The table lists elastic constant C12 and Debye temperature for 8 crystals that contain sulfur. All values were calculated with PET-MAD-S 1.6 in UPET.

```
crystal,structure,C12 (GPa),elastic Debye temperature (K)
Ge3TeS2,P-3m1,32.4,320
YAgS2,P-42_1m,56.8,307
Zn4CdTe2S3,R3m,42.2,261
K4SnS4,P-43m,9.8,227
MgCdHgS3,P3m1,47.6,207
MgHg4S5,I-4,45.1,164
Hg2TeS,P3m1,35.0,142
Hg6Te5S,P-4m2,22.7,134
```

Ge3TeS2 has the highest Debye temperature in the table, at 320 K. Hg6Te5S has the lowest Debye temperature, at 134 K. In this table, elastic constant C12 and Debye temperature show no clear relation. Of the crystals listed, 4 contain mercury. On average their Debye temperature is 162 K, against 279 K for the rest.